**Crystals of space group C2/m: calculated entropy at 298 K, transverse speed of sound, Grüneisen parameter and bulk modulus**

For 8 crystals of space group C2/m I computed entropy at 298 K, transverse speed of sound, Grüneisen parameter and bulk modulus at the PET-OMAD-S level in UPET 0.3.1. The table gives the values.

| crystal | entropy at 298 K (J/(K·mol of atoms)) | transverse speed of sound (km/s) | Grüneisen parameter at 300 K | bulk modulus (GPa) |
|---|---|---|---|---|
| NbSb2 | 35 | 2.791 | 1.308 | 100 |
| Na3Lu2YS6 | 33 | 2.344 | 0.385 | 43 |
| BaSr3Li4P4 | 31 | 3.074 | 0.984 | 43 |
| Na3Sc2InS6 | 30 | 3.133 | 1.346 | 51 |
| AlGa2Cu3O6 | 20 | 3.210 | 1.038 | 168 |
| Ca2MgC3N6 | 17 | 3.078 | 1.081 | 79 |
| NaLi2Co3O6 | 14 | 4.325 | 0.995 | 154 |
| ScAlN2 | 13 | 4.753 | 1.346 | 180 |

Sorting by bulk modulus shows a tendency: the crystals with a higher bulk modulus mostly have a higher transverse speed of sound. This does not hold for NbSb2 and Na3Sc2InS6. Although NbSb2 has the higher bulk modulus (100 GPa against 51 GPa), its transverse speed of sound of 2.791 km/s is lower than that of Na3Sc2InS6, 3.133 km/s.